Table of work function and density of states near the Fermi level: films with (110) faces that contain copper

The table lists work function and density of states near the Fermi level for 6 films with (110) faces that contain copper. All values were calculated with rSCAN in GPAW. The crystal structures were relaxed beforehand with PBE.

```json
[
  {"crystal": "ZnCu4(110)", "crystal structure": "I4/m", "film": "4.1 Å", "work function (eV)": 4.282, "DOS within 0.2 eV of the Fermi level (states/eV per atom)": 0.3},
  {"crystal": "ZnCu(110)", "crystal structure": "–", "film": "8 Å, Cu at the surface", "work function (eV)": 4.768, "DOS within 0.2 eV of the Fermi level (states/eV per atom)": 0.3},
  {"crystal": "Zn2CuAg(110)", "crystal structure": "–", "film": "8 Å, Ag at the surface", "work function (eV)": 4.602, "DOS within 0.2 eV of the Fermi level (states/eV per atom)": 0.4},
  {"crystal": "Li2CuGe(110)", "crystal structure": "F-43m", "film": "8.5 Å", "work function (eV)": 4.100, "DOS within 0.2 eV of the Fermi level (states/eV per atom)": 0.4},
  {"crystal": "YCu(110)", "crystal structure": "–", "film": "7 Å, Y at the surface", "work function (eV)": 3.368, "DOS within 0.2 eV of the Fermi level (states/eV per atom)": 0.8},
  {"crystal": "YSc2Cu3(110)", "crystal structure": "–", "film": "7 Å, Sc at the surface", "work function (eV)": 3.595, "DOS within 0.2 eV of the Fermi level (states/eV per atom)": 0.9}
]
```

Density of states near the Fermi level and work function tend to move in opposite directions. A higher density of states near the Fermi level usually comes with a smaller work function. The tendency does not always hold. For Zn2CuAg(110), the density of states near the Fermi level is higher than for ZnCu4(110) (0.4 states/eV per atom against 0.3 states/eV per atom), and still its work function is larger (4.602 eV against 4.282 eV). Of the crystals listed, 3 contain zinc. For them the work function averages 4.551 eV. The remaining crystals average 3.688 eV. 4.768 eV for ZnCu(110) is the largest work function listed. The smallest is 3.368 eV, for YCu(110).